The table lists the minimum direct gap, surface energy and electron affinity of 15 films with (11-20) faces, as calculated with PBE in VASP.

| crystal | crystal structure | film | minimum direct gap (eV) | surface energy (J/m²) | electron affinity (eV) |
|---|---|---|---|---|---|
| Zn2TeSe(11-20) | R3m | 4.2 Å | 2.4 | 0.2 | 3.3 |
| Al2CS(11-20) | R3m | 10.4 Å | 1.0 | 1.1 | 3.8 |
| Cu3AuSO(11-20) | R3m | 13.1 Å | 1.0 | 0.4 | 4.2 |
| GaAlSb2(11-20) | R3m | 4.4 Å | 1.4 | 0.4 | 3.8 |
| GeSn4C3(11-20) | R3m | 7.5 Å | 0.5 | 0.9 | 4.1 |
| Ga4SbAsP2(11-20) | R3m | 4.1 Å | 1.7 | 0.4 | 3.7 |
| Al2GaIn2P5(11-20) | R3m | 6.0 Å | 0.7 | 0.7 | 4.8 |
| Al3Sb2As(11-20) | P3m1 | 4.3 Å | 1.7 | 0.4 | 3.7 |
| HgZnTe2(11-20) | R3m | 9.1 Å | 1.0 | 0.1 | 4.1 |
| Ga2SiTe(11-20) | P3m1 | 6.2 Å | 0.8 | 0.5 | 4.4 |
| AlInBiSb(11-20) | R3m | 4.6 Å | 1.2 | 0.3 | 3.7 |
| LiBiO3(11-20) | R-3c | 5.5 Å | 0.4 | 0.9 | 6.5 |
| MgO(11-20) | P6_3/mmc | 8.8 Å | 3.0 | 1.2 | 2.3 |
| BeTe(11-20) | wurtzite | 16.0 Å | 2.2 | 0.4 | 3.0 |
| BaCuP(11-20) | P6_3/mmc | 8.5 Å | 0.5 | 0.6 | 2.4 |

The largest minimum direct gap in the table is found for MgO(11-20) (3.0 eV), the smallest for LiBiO3(11-20) (0.4 eV). In general, the electron affinity is smaller where the minimum direct gap is larger. This does not hold for every pair. GaAlSb2(11-20) has a larger minimum direct gap than BaCuP(11-20) (1.4 eV against 0.5 eV), but a larger electron affinity (3.8 eV against 2.4 eV).